The table below lists the density and mean nearest-neighbour distance of 11 crystals of space group P3m1, as calculated with WC in GPAW. Mean atomic masses were derived from the formulas and are not outputs of the calculations.

```json
[
  {"crystal": "Mg3AsP", "mean atomic mass (u)": 36, "density (g/cm³)": 2.942, "mean nearest-neighbour distance (Å)": 2.624},
  {"crystal": "Al2GaAs2P", "mean atomic mass (u)": 51, "density (g/cm³)": 3.810, "mean nearest-neighbour distance (Å)": 2.417},
  {"crystal": "SiGe", "mean atomic mass (u)": 50, "density (g/cm³)": 3.900, "mean nearest-neighbour distance (Å)": 2.389},
  {"crystal": "Zn4SeS3", "mean atomic mass (u)": 55, "density (g/cm³)": 4.546, "mean nearest-neighbour distance (Å)": 2.331},
  {"crystal": "AlGaSbAs", "mean atomic mass (u)": 73, "density (g/cm³)": 4.735, "mean nearest-neighbour distance (Å)": 2.516},
  {"crystal": "SrGaGeH", "mean atomic mass (u)": 58, "density (g/cm³)": 5.110, "mean nearest-neighbour distance (Å)": 2.134},
  {"crystal": "GeSn", "mean atomic mass (u)": 96, "density (g/cm³)": 5.557, "mean nearest-neighbour distance (Å)": 2.609},
  {"crystal": "LaScO3", "mean atomic mass (u)": 46, "density (g/cm³)": 5.673, "mean nearest-neighbour distance (Å)": 2.179},
  {"crystal": "AlWC2", "mean atomic mass (u)": 59, "density (g/cm³)": 7.784, "mean nearest-neighbour distance (Å)": 1.971},
  {"crystal": "WMoC", "mean atomic mass (u)": 97, "density (g/cm³)": 13.080, "mean nearest-neighbour distance (Å)": 2.109},
  {"crystal": "HfTa4NbC6", "mean atomic mass (u)": 89, "density (g/cm³)": 13.171, "mean nearest-neighbour distance (Å)": 2.230}
]
```

The mean nearest-neighbour distances range from 1.971 Å for AlWC2 to 2.624 Å for Mg3AsP. An inverse relation between density and mean nearest-neighbour distance is observed: a higher density mostly goes with a smaller mean nearest-neighbour distance. Compare GeSn and SiGe: the density is higher for GeSn (5.557 g/cm³ against 3.900 g/cm³), whereas the mean nearest-neighbour distance of GeSn is larger (2.609 Å against 2.389 Å). This does not follow the tendency. Similarly, the results for HfTa4NbC6 and SrGaGeH do not fit the tendency. With 13.171 g/cm³ and 5.110 g/cm³, respectively, the density is higher for HfTa4NbC6, but the mean nearest-neighbour distance of HfTa4NbC6, 2.230 Å, is larger than that of SrGaGeH, 2.134 Å. Whether each of these crystals can be synthesised is not established by such calculations. Some are known only as hypothetical structures.